Here 9 films with (110) faces are compared by their surface energy and mean nearest-neighbour distance, each value calculated with PET-MAD-S 1.6 as implemented in UPET.

```
crystal        crystal structure    film  surface energy (J/m²)  mean nearest-neighbour distance (Å)
VMn(110)               CsCl type  11.9 Å                   3.52                                 2.42
GaInSe2(110)              P4/mmm   8.6 Å                   0.32                                 2.80
Sr2MgSb2(110)             Cmc2_1   9.2 Å                   0.85                                 2.96
GaAs(110)            zinc blende  14.3 Å                   0.66                                 2.44
KI(110)                CsCl type  12.3 Å                   0.16                                 3.66
HfC(110)               rock salt  19.4 Å                   3.75                                 2.27
Cu(110)                      fcc  10.1 Å                   1.86                                 2.46
LuYAgOs(110)               F-43m   9.7 Å                   1.37                                 2.86
ZnTe(110)            zinc blende   6.6 Å                   0.38                                 2.60
```

Next, set mean nearest-neighbour distance against surface energy. On the whole, the crystals with a larger mean nearest-neighbour distance are those with a lower surface energy. Compare Sr2MgSb2(110) with GaInSe2(110). With 2.96 Å against 2.80 Å, Sr2MgSb2(110) has the larger mean nearest-neighbour distance, and still its surface energy is higher: 0.85 J/m² against 0.32 J/m². The mean nearest-neighbour distance ranges from 2.27 Å for HfC(110) up to 3.66 Å for KI(110). Similar mean nearest-neighbour distance does not guarantee similar surface energy, as VMn(110) (2.42 Å, 3.52 J/m²) and Cu(110) (2.46 Å, 1.86 J/m²) show.